# Data set: density and mean nearest-neighbour distance of crystals of space group P-3m1

This data set lists the density and mean nearest-neighbour distance of 9 crystals of space group P-3m1, all calculated with HSE06 in VASP 6.6.1.

| crystal | density (g/cm³) | mean nearest-neighbour distance (Å) |
|---|---|---|
| Sn2PbTe3 | 6.965 | 3.19 |
| Sn2PbSe3 | 6.763 | 3.02 |
| Sn2PbS3 | 5.944 | 2.92 |
| Al2SbAs | 5.078 | 2.70 |
| SrZn2P2 | 4.494 | 2.59 |
| Ba2MgO3 | 5.723 | 2.52 |
| MgBe2P2 | 2.450 | 2.29 |
| Li6NCl3 | 1.907 | 2.26 |
| Li2SnN2 | 5.397 | 2.09 |

A larger mean nearest-neighbour distance mostly goes together with a higher density in this set, with some exceptions. Set against Ba2MgO3, Al2SbAs breaks the pattern: with 2.70 Å its mean nearest-neighbour distance is larger than the 2.52 Å of Ba2MgO3, but with 5.078 g/cm³ its density is lower than the 5.723 g/cm³ of Ba2MgO3. In addition, the data set shows SrZn2P2 with a larger mean nearest-neighbour distance than Li2SnN2 (2.59 Å and 2.09 Å, respectively), and SrZn2P2 still ends up with a lower density, 4.494 g/cm³ as opposed to 5.397 g/cm³. Averaged over the 3 crystals that contain lead, the density is 6.557 g/cm³. For the remaining crystals the mean is 4.175 g/cm³.